## Calculated minimum direct gaps for crystals of space group F-43m that contain oxygen

For 13 crystals of space group F-43m that contain oxygen, the minimum direct gaps were calculated with mBJ, using VASP 6.6.1. The results are collected in the table that follows. The crystal structures used here had previously been relaxed with r2SCAN. No calculation was needed for the mean atomic mass, which is fixed by the composition of each crystal.

\begin{tabular}{lrr}
\hline
crystal & minimum direct gap (eV) & mean atomic mass (u) \\
\hline
BaNaTiNbO6 & 2.610 & 40 \\
SrLaAgTeO6 & 0.175 & 56 \\
KBaTiNbO6 & 2.511 & 41 \\
MgZnAl4O8 & 6.298 & 23 \\
BaNaHfNbO6 & 3.487 & 53 \\
MgZnIn4O8 & 3.705 & 48 \\
NaSrHfNbO6 & 3.585 & 48 \\
BaLiLaTeO6 & 3.219 & 51 \\
BaLaAgTeO6 & 0.195 & 61 \\
LaAgPbTeO6 & 0.174 & 68 \\
MgSc4ZnO8 & 5.052 & 28 \\
MgZnGa4O8 & 4.892 & 35 \\
NaCaHfNbO6 & 3.613 & 43 \\
\hline
\end{tabular}

Crystals with a higher mean atomic mass tend, on the whole, to have a smaller minimum direct gap. One departure from the rule concerns MgZnIn4O8 and BaNaTiNbO6. Although MgZnIn4O8 has the higher mean atomic mass (48 u, compared with 40 u), its minimum direct gap of 3.705 eV is larger than the 2.610 eV of BaNaTiNbO6. For the 3 members of the table that contain silver, the mean minimum direct gap comes to 0.181 eV. The other crystals reach a mean of 3.897 eV. The minimum direct gap ranges from 0.174 eV for LaAgPbTeO6 to 6.298 eV for MgZnAl4O8.